For 14 point defects in crystals that contain zinc, the table gives the change in volume per atom and maximum gap near the Fermi level as calculated with r2SCAN in the unnamed code.

```
crystal      crystal structure                      defect  change in volume (%)  max. gap near the Fermi level (eV)
Mg3ZnO4                   Cmmm  Li-doped, cell of 48 atoms                  -0.5                               4.284
Zn4Cd2Te3S3                 Cm  Hg-doped, cell of 36 atoms                   0.1                               0.948
Zn2CdTe3                  P3m1  Au-doped, cell of 24 atoms                   0.2                               1.086
Zn2GeSnAs4                 I-4  Pb-doped, cell of 40 atoms                   0.5                               0.374
ZnAlGaSe4                  I-4  Cd-doped, cell of 35 atoms                   0.7                               2.453
ZnSnP2                   I-42d   S-doped, cell of 32 atoms                   0.7                               0.941
MgZn6Te7                   R3m  Al-doped, cell of 42 atoms                   1.0                               1.617
Mg2ZnCdO4                 Amm2  Bi-doped, cell of 32 atoms                   1.1                               2.200
ZnGeO3                     R3c  Cd-doped, cell of 40 atoms                   1.3                               2.338
Zn2Si2As3P                  C2  In-doped, cell of 48 atoms                   1.4                               1.428
ZnS                zinc blende                    12.5% Au                   1.7                               1.847
Zn2SiGeAs4                 I-4  In-doped, cell of 32 atoms                   1.9                               0.869
Mg2ZnO3                  P-3m1  Cd-doped, cell of 36 atoms                   2.2                               2.519
ZnCdSeS                    R3m   B-doped, cell of 32 atoms                   2.6                               1.109
```

The data show no clear connection between the maximum gap near the Fermi level and the change in volume per atom.